## Distance to the site's neighbours and maximum gap near the Fermi level of point defects in crystals that contain copper

Below you will find 13 point defects in crystals that contain copper, together with their distance to the site's neighbours and maximum gap near the Fermi level. These numbers were calculated using VASP and PBE.

| crystal | crystal structure | defect | mean distance to neighbours (Å) | max. gap near the Fermi level (eV) |
|---|---|---|---|---|
| NaCuO2 | C2/m | 25% F | 2.048 | 1.929 |
| AlCuNCl | P3m1 | 11.1% Zn | 2.009 | 1.881 |
| NaTiCu3Se4 | P-43m | K-doped, cell of 36 atoms | 2.908 | 1.364 |
| AlCuO2 | P6_3/mmc | Si-doped, cell of 32 atoms | 1.836 | 1.324 |
| CaCu2O2 | I4_1/amd | 12.5% N | 1.827 | 1.292 |
| GaCuI4 | I-4 | Sn-doped, cell of 30 atoms | 2.936 | 1.168 |
| Na3CuO2 | R-3c | Co-doped, cell of 24 atoms | 1.756 | 0.823 |
| Cu2O | Pn-3m | H-doped, cell of 24 atoms | 1.638 | 0.729 |
| Cu5Ag3O4 | P2/m | Pb-doped, cell of 24 atoms | 2.444 | 0.532 |
| Cu2ZnSnSe4 | I-4 | Pb-doped, cell of 32 atoms | 2.903 | 0.413 |
| InCuO2 | R-3m | Ti-doped, cell of 28 atoms | 2.033 | 0.400 |
| CdCu2GeS4 | Pmn2_1 | Cl-doped, cell of 32 atoms | 2.600 | 0.312 |
| CuInS2 | I-42d | Sc-doped, cell of 32 atoms | 2.478 | 0.230 |

The maximum gap near the Fermi level ranges from 0.230 eV for Sc-doped CuInS2 up to 1.929 eV for NaCuO2 with 25% F. If you compare the maximum gap near the Fermi level with the distance to the site's neighbours, you will not find any clear pattern here. Splitting the table in two is useful here: the 3 crystals that contain sodium average 1.372 eV in maximum gap near the Fermi level, and the others average 0.828 eV.